## Computed density, lattice parameter a and elastic constant C33 for crystals of space group R32 that contain silicon

The table lists the density, lattice parameter a and elastic constant C33 of 6 crystals of space group R32 that contain silicon, calculated with MACE-MPA-0 in MACE. Only the chemical formula is needed for the mean atomic mass, so it is not a result of the calculations.

| crystal | density (g/cm³) | a (Å) | mean atomic mass (u) | C33 (GPa) |
|---|---|---|---|---|
| Nb3Cr3Si2 | 7.20 | 6.8425 | 61.36 | 318.15 |
| MgSiO3 | 3.73 | 4.9011 | 20.08 | 425.96 |
| ZnSiO3 | 5.12 | 4.9671 | 28.29 | 417.80 |
| Hf3Nb3Si2 | 10.33 | 7.3083 | 108.79 | 270.99 |
| SnSiO3 | 5.62 | 5.4257 | 38.96 | 279.34 |
| Ta3Nb3Si2 | 11.04 | 7.2040 | 109.72 | 358.85 |

The elastic constant C33 and the lattice parameter a tend to run in opposite directions: a higher elastic constant C33 usually comes with a smaller lattice parameter a. Ta3Nb3Si2 and SnSiO3 run against this tendency. The elastic constant C33 is 358.85 GPa for Ta3Nb3Si2 and 279.34 GPa for SnSiO3, but the lattice parameter a of Ta3Nb3Si2, 7.2040 Å, is larger than that of SnSiO3, 5.4257 Å. MgSiO3 shows the highest elastic constant C33 in the table, 425.96 GPa, while Hf3Nb3Si2 shows the lowest, 270.99 GPa.